Using GPAW at the PBE0@PBE level, the band gaps were computed for 11 crystals of three elements, and the table below reports them. Before these calculations, the crystal structures had been relaxed with a different method, LDA. The mean atomic mass listed here is derived from the formula, not computed by the workflow.

```
crystal          structure  mean atomic mass (u)  band gap (eV)
MgSiN2              Pna2_1                    20            6.4
ZnAl2O4             spinel                    26            6.9
SiGeO4             P-42_1m                    27            6.0
MgZnO2              P4/mmm                    30            4.5
NaNbO3                 R3c                    33            5.3
SrAs2O6              P-31m                    37            6.4
NaTaO3    cubic perovskite                    50            4.8
AlIn3N4                 Cm                    53            2.0
Ga3AlAs4                Cc                    67            2.3
Ba2Cl2O               Ibam                    72            5.4
Hg2GeSe4             I-42m                   113            1.9
```

Of the crystals in the table, ZnAl2O4 has the largest band gap, at 6.9 eV, and Hg2GeSe4 the smallest band gap, at 1.9 eV. The two properties tend to move in opposite directions: where the mean atomic mass is higher, the band gap is usually smaller. One exception is Ba2Cl2O compared with MgZnO2. Although the mean atomic mass of Ba2Cl2O is higher, at 72 u against 30 u, its band gap of 5.4 eV is larger than the 4.5 eV of MgZnO2. The 7 crystals that contain oxygen have a mean band gap of 5.6 eV, while the remaining crystals average 3.1 eV.